**The linear thermal expansion coefficient at 300 K, estimated Vickers hardness and Grüneisen parameter of crystals that contain phosphorus**

We look at 15 crystals that contain phosphorus in this table. The columns hold the linear thermal expansion coefficient at 300 K, estimated Vickers hardness and Grüneisen parameter. Every value was calculated with Quantum ESPRESSO using PBEsol.

| crystal | linear thermal expansion at 300 K (×10⁻⁶/K) | estimated Vickers hardness (GPa) | Grüneisen parameter at 300 K |
|---|---|---|---|
| Al4Sb3P (P-43m) | 4 | 5 | 0.5 |
| Al3P2N (Cmc2_1) | 3 | 9 | 0.5 |
| AlInP2 (P-4m2) | 4 | 6 | 0.5 |
| Al2GaP3 (I-4m2) | 4 | 7 | 0.5 |
| Al3BP4 (P-43m) | 3 | 9 | 0.6 |
| AlInP2 (R3m) | 4 | 6 | 0.6 |
| GaAlP2 (P-4m2) | 4 | 7 | 0.6 |
| Al2PN (P-4m2) | 4 | 9 | 0.7 |
| BP (wurtzite) | 3 | 25 | 0.7 |
| BP (zinc blende) | 3 | 25 | 0.7 |
| Ga4As3P (P-43m) | 6 | 7 | 0.7 |
| Al2PN (P3m1) | 5 | 8 | 0.8 |
| GaBPN (P3m1) | 4 | 18 | 0.8 |
| B2PN (Cm) | 3 | 30 | 0.9 |
| B2PN (P-4m2) | 3 | 32 | 0.9 |

Now compare Grüneisen parameter and estimated Vickers hardness. Crystals with a larger Grüneisen parameter mostly have a higher estimated Vickers hardness as well. This is a tendency, not a strict rule. Here is a case that breaks the rule. Ga4As3P has a Grüneisen parameter of 0.7, Al3P2N one of 0.5. So the Grüneisen parameter is larger for Ga4As3P. Its estimated Vickers hardness is 7 GPa, though, and that is lower than 9 GPa for Al3P2N. Start with the extremes. B2PN (P-4m2) has the highest estimated Vickers hardness in the table, at 32 GPa. Al4Sb3P has the lowest, at 5 GPa.